Volume per atom and density for crystals of space group I4/mcm: calculated values

Here we have 6 crystals of space group I4/mcm. Their volume per atom and density were computed with PBE, using VASP. Unlike the other columns, the mean atomic mass needs no calculation, since the formula fixes it.

```
crystal,mean atomic mass (u),volume per atom (Å³),density (g/cm³)
InTe,121.21,33.6,5.985
MoTe2,117.05,22.6,8.589
Sr,87.62,59.1,2.462
Be2Pt,71.03,13.2,8.936
RbAl2,46.48,34.8,2.215
TiBrF3,36.95,18.8,3.264
```

If you compare crystals two at a time, the one with the larger volume per atom mostly has the lower density. Look at InTe and TiBrF3 to see that the rule is not strict: InTe has a larger volume per atom (33.6 Å³ against 18.8 Å³), but a higher density (5.985 g/cm³ against 3.264 g/cm³). The mean atomic mass is 121.21 u for InTe and 36.95 u for TiBrF3. These heavier atoms are what make InTe the denser crystal, despite its larger volume per atom. Of all entries, Be2Pt has the highest density, at 8.936 g/cm³, and RbAl2 the lowest, at 2.215 g/cm³.